## Computed values of distance to the site's neighbours and change in volume per atom for nitrogen-doped crystals

The table below lists the distance to the site's neighbours and change in volume per atom of 10 nitrogen-doped crystals, as I calculated them with r2SCAN in VASP.

```
crystal     crystal structure                     defect  mean distance to neighbours (Å)  change in volume (%)
GeO2                   rutile  N-doped, cell of 24 atoms                            1.921                   0.9
Si3C                     R-3m  N-doped, cell of 32 atoms                            2.049                   0.5
Ta2NbC3                 P-3m1  N-doped, cell of 24 atoms                            2.284                  −0.3
ZrHf2C2                  R-3m  N-doped, cell of 35 atoms                            2.302                  −0.6
MoSiC2                 P6_3mc  N-doped, cell of 32 atoms                            1.995                  −0.6
GeSiC2                  P-4m2  N-doped, cell of 32 atoms                            1.935                  −0.6
Si2GeC                   Pmm2  N-doped, cell of 32 atoms                            2.036                  −0.8
Si7C                    P-43m  N-doped, cell of 32 atoms                            1.778                  −2.0
SiGe2                    P3m1  N-doped, cell of 24 atoms                            2.097                  −4.4
CdHg2Te2Se               P3m1  N-doped, cell of 24 atoms                            2.215                  −5.1
```

Knowing the distance to the site's neighbours of a crystal in this table tells little about its change in volume per atom. Of the crystals listed, N-doped GeO2 has the largest change in volume per atom (0.9 %) and N-doped CdHg2Te2Se the smallest change in volume per atom (−5.1 %). For the crystals that contain carbon, 7 in all, the change in volume per atom averages −0.6 %, while the others average −2.9 %.